Here we collect the Young's modulus and elastic constant C44 of 14 crystals that contain tellurium. Every value was calculated with SevenNet-l3i5, using SevenNet 0.13.0.

```
crystal,Young's modulus (GPa),C44 (GPa)
Pb3Te2S (P-3m1),53.6,32.75
ZnTe (zinc blende),50.7,28.40
LaTaTe2O2 (R-3m),79.8,26.36
V4AlTe8 (F-43m),50.1,23.83
CdHg2Te2Se (I-4m2),33.2,17.76
AlInTe2 (R-3m),36.0,16.31
Be2Cd3Te5 (R3m),38.7,13.05
Cd6TeS5 (P3m1),40.1,13.01
Mg4Hg2TeSe5 (P3m1),38.3,12.87
TaCuAg2Te4 (P-42m),21.1,9.72
AgSbTeSe (P3m1),16.0,4.48
AlAgTe2 (R-3m),23.5,4.22
Sc2GeTe2Se2 (R-3m),17.8,3.09
LaTe (rock salt),37.3,1.94
```

On the whole, crystals with a higher elastic constant C44 also have a higher Young's modulus, though not every pair follows this. Not all crystals follow this pattern. The elastic constant C44 is higher for TaCuAg2Te4 (9.72 GPa) than for LaTe (1.94 GPa), whereas the Young's modulus of TaCuAg2Te4 (21.1 GPa) is lower than that of LaTe (37.3 GPa). No crystal here goes above the elastic constant C44 of Pb3Te2S, which is 32.75 GPa, or below that of LaTe, which is 1.94 GPa.